### Computed work function, density of states near the Fermi level, mean nearest-neighbour distance and net spin moment per atom for films that contain iridium

PBEsol calculations performed in the unnamed code provide the work function, density of states near the Fermi level, mean nearest-neighbour distance and net spin moment per atom of the 10 films that contain iridium collected here.

| crystal | crystal structure | film | work function (eV) | DOS within 0.2 eV of the Fermi level (states/eV per atom) | mean nearest-neighbour distance (Å) | net moment per atom (μB) |
|---|---|---|---|---|---|---|
| Co3Ni2Ir(10-10) | P-3m1 | 4.4 Å | 4.908 | 1.49 | 2.3622 | 1.168 |
| Co3IrRu2(10-10) | P-3m1 | 4.5 Å | 4.729 | 1.43 | 2.4260 | 0.850 |
| Mn2PtIr(001) | C2/m | 4.3 Å | 4.786 | 1.23 | 2.5475 | 1.903 |
| Mn2IrGe(110) | F-43m | 6.2 Å | 4.666 | 1.05 | 2.4919 | 1.607 |
| NbMnIr2(101) | – | 9 Å, Mn at the surface | 4.647 | 0.90 | 2.6391 | 0.812 |
| Mn2CoIrGe2(11-20) | P-6m2 | 6.2 Å | 4.795 | 0.77 | 2.4621 | 1.199 |
| Al3Co3Cu3Ir(11-20) | – | 8 Å, Co at the surface | 4.640 | 0.73 | 2.3702 | 0.428 |
| Ba3IrSO5(010) | – | 12 Å, S at the surface | 3.928 | 0.39 | 2.1509 | 0.200 |
| Ba3IrSeO5(010) | – | 12 Å, Se at the surface | 4.045 | 0.38 | 2.1810 | 0.200 |
| Ba3IrO6(010) | C2/m | 12.0 Å | 3.623 | 0.32 | 2.1277 | 0.281 |

The largest work function in the table belongs to Co3Ni2Ir(10-10) (4.908 eV), the smallest work function to Ba3IrO6(010) (3.623 eV). Work function and density of states near the Fermi level are positively correlated in this set: crystals whose work function is larger mostly have a higher density of states near the Fermi level. The trend does not hold for Mn2CoIrGe2(11-20) and Co3IrRu2(10-10). Although the work function of Mn2CoIrGe2(11-20), 4.795 eV, is larger than that of Co3IrRu2(10-10), 4.729 eV, the density of states near the Fermi level of Mn2CoIrGe2(11-20) (0.77 states/eV per atom) is lower than that of Co3IrRu2(10-10) (1.43 states/eV per atom). Separating the 3 crystals that contain oxygen from the others gives mean work functions of 3.865 eV and 4.739 eV, respectively.